We calculate the density and effective hole mass of 6 crystals that contain lead. We use r2SCAN and run the calculations in GPAW. The table below shows the results.

| crystal | density (g/cm³) | hole mass (mₑ) |
|---|---|---|
| Si2SnPbO8 (Imm2) | 6.785 | 1.532 |
| BaSn2PbO6 (Amm2) | 8.108 | 1.401 |
| Ag2SnPbO4 (P-6m2) | 7.527 | 0.724 |
| ZrTiPb2O6 (P4/mmm) | 8.142 | 0.464 |
| HfTiPb2O6 (P4/mmm) | 9.252 | 0.461 |
| GePbC2 (P-4m2) | 8.486 | 0.132 |

At the top of the density scale stands HfTiPb2O6, with 9.252 g/cm³. At the bottom stands Si2SnPbO8, with 6.785 g/cm³. As a rule, a larger effective hole mass comes with a lower density. The rule is a tendency, not a law. An exception is BaSn2PbO6 against Ag2SnPbO4. Its effective hole mass is larger (1.401 mₑ against 0.724 mₑ), yet its density is higher (8.108 g/cm³ against 7.527 g/cm³). Group the crystals. Those that contain tin (3 of them) average 7.473 g/cm³ in density. The remaining ones average 8.627 g/cm³.